# Computed effective hole mass and band gap of crystals of space group Pm

This table gives calculated values of the effective hole mass and band gap for 11 crystals of space group Pm. The calculations used PBE and were carried out in SIESTA. The atomic positions and cell shapes were taken from earlier relaxations carried out with PBEsol.

| crystal | hole mass (mₑ) | band gap (eV) |
|---|---|---|
| HfSi5N8 | 1.157 | 2.907 |
| Ta3NbO10 | 2.026 | 1.967 |
| YAl2GaN4 | 2.215 | 2.165 |
| Al2Ga4As3P3 | 0.185 | 1.352 |
| HfSi2GeO8 | 1.641 | 1.839 |
| Al6Sb5As | 0.189 | 0.803 |
| Y3Sc2InN6 | 0.444 | 0.550 |
| GaIn2BN4 | 0.295 | 0.844 |
| Hf2SiGeO8 | 1.806 | 2.484 |
| Sc6AlIn3N10 | 0.627 | 1.139 |
| YAl4Ga3N8 | 2.598 | 2.419 |

- The largest band gap in the table belongs to HfSi5N8, with 2.907 eV. The smallest band gap is that of Y3Sc2InN6, with 0.550 eV.
- A larger band gap is, for the most part, accompanied by a larger effective hole mass.
- One deviation concerns HfSi5N8 and Ta3NbO10. The band gap is larger for HfSi5N8, at 2.907 eV against 1.967 eV, but the effective hole mass of HfSi5N8, 1.157 mₑ, is smaller than that of Ta3NbO10, 2.026 mₑ.
- The 3 crystals that contain indium have a mean band gap of 0.844 eV, while the remaining crystals have a mean of 1.992 eV.